**Crystals that contain tantalum: minimum optical phonon frequency, maximum zone-centre phonon frequency without LO shift and mean nearest-neighbour distance**

Here are 8 crystals that contain tantalum with their minimum optical phonon frequency, maximum zone-centre phonon frequency without LO shift and mean nearest-neighbour distance. The values were calculated with MACE-MPA-0, using MACE. The mean atomic mass is not a result of the calculations. It follows directly from the formula.

| crystal | structure | min. optical phonon at Γ (cm⁻¹) | max. phonon at Γ, no LO shift (cm⁻¹) | mean nearest-neighbour distance (Å) | mean atomic mass (u) |
|---|---|---|---|---|---|
| TaW2 | P-3m1 | 143.26 | 193.9 | 2.7755 | 183 |
| YTaS4 | P-4m2 | -26.01 | 313.9 | 2.6306 | 66 |
| TiTaSi2 | Immm | 49.66 | 378.0 | 2.5899 | 71 |
| TaCoSi2Ge2 | R3m | 94.42 | 409.2 | 2.3834 | 74 |
| HfTa3Cr2N6 | Pmm2 | -53.29 | 538.7 | 2.1428 | 76 |
| TaV2CN2 | P3m1 | 105.28 | 485.4 | 2.1103 | 54 |
| TaAlSn2O6 | P4/mmm | -147.50 | 648.1 | 2.0901 | 54 |
| TaCrH | Amm2 | 171.01 | 1399.4 | 1.8782 | 78 |

The maximum zone-centre phonon frequency without LO shift is highest for TaCrH (1399.4 cm⁻¹) and lowest for TaW2 (193.9 cm⁻¹). There is a tendency for a higher maximum zone-centre phonon frequency without LO shift to go with a smaller mean nearest-neighbour distance. It is a tendency, not a strict rule. An example that does not fit is HfTa3Cr2N6, whose maximum zone-centre phonon frequency without LO shift of 538.7 cm⁻¹ is higher than the 485.4 cm⁻¹ of TaV2CN2, while its mean nearest-neighbour distance, at 2.1428 Å, is larger than the 2.1103 Å of TaV2CN2. When you read the phonon frequencies below, look out for negative values. They stand for imaginary frequencies, and they tell us that the structure is not stable as it is.